This page gives calculated surface energy and ionisation energy for 15 films that contain thorium. The calculations were done in the unnamed plane-wave code at the PBEsol level.

| crystal | crystal structure | film | surface energy (J/m²) | ionisation energy (eV) |
|---|---|---|---|---|
| ThPdSn(110) | half-Heusler | 9.5 Å | 1.5 | 3.47 |
| ThTi2O6(010) | C2/m | 5.7 Å | 1.0 | 6.04 |
| ThAgPO(100) | P4/nmm | 4.0 Å | 1.2 | 4.02 |
| ThSbTe(100) | P4/nmm | 8.8 Å | 0.8 | 4.23 |
| ThCl4(110) | I4_1/amd | 11.9 Å | 0.3 | 8.15 |
| ThBaTe4(110) | C2/m | 5.7 Å | 0.5 | 5.12 |
| ThCo2As2(100) | P4/nmm | 4.1 Å | 1.3 | 4.05 |
| ThNa2F6(10-10) | P-62m | 20.7 Å | 0.3 | 7.87 |
| ThGeO4(001) | I4_1/a | 8.6 Å | 1.0 | 6.79 |
| ThSO(100) | P4/nmm | 7.9 Å | 1.1 | 4.99 |
| ThHfSi2O8(100) | I-4m2 | 3.4 Å | 0.9 | 6.99 |
| ThS2(001) | Pnma | 4.3 Å | 0.3 | 6.84 |
| ThSeO(100) | P4/nmm | 8.0 Å | 1.1 | 4.57 |
| Th2CeO6(001) | Immm | 5.8 Å | 1.4 | 4.16 |
| ThSiO4(110) | I4_1/amd | 10.1 Å | 1.2 | 7.06 |

ThGeO4(001) and ThS2(001) have nearly the same ionisation energy (6.79 eV and 6.84 eV), but clearly different surface energies (1.0 J/m² and 0.3 J/m²). There is a rough trend that the surface energy is lower where the ionisation energy is higher.

ThSiO4(110) and ThSbTe(100) go the other way. Although the ionisation energy of ThSiO4(110) (7.06 eV) is higher than that of ThSbTe(100) (4.23 eV), the surface energy of ThSiO4(110) (1.2 J/m²) is higher than that of ThSbTe(100) (0.8 J/m²). The mean surface energy is 1.1 J/m² for the 8 crystals that contain oxygen and 0.7 J/m² for all other crystals in the table.